**Crystals of space group Pnma and their density and mean nearest-neighbour distance**

Here we have 6 crystals of space group Pnma, and for each of them the density and mean nearest-neighbour distance as calculated with HSE06. The calculations were run in the unnamed code.

| crystal | density (g/cm³) | mean nearest-neighbour distance (Å) |
|---|---|---|
| TeO3 | 6.2 | 1.899 |
| MoO3 | 4.6 | 1.882 |
| PbF2 | 8.2 | 2.397 |
| TiSi | 4.3 | 2.466 |
| GaHO2 | 5.2 | 1.399 |
| SrSnO3 | 6.4 | 2.148 |

The density and the mean nearest-neighbour distance do not appear to be connected in any evident way here. The density spans from 4.3 g/cm³ for TiSi up to 8.2 g/cm³ for PbF2.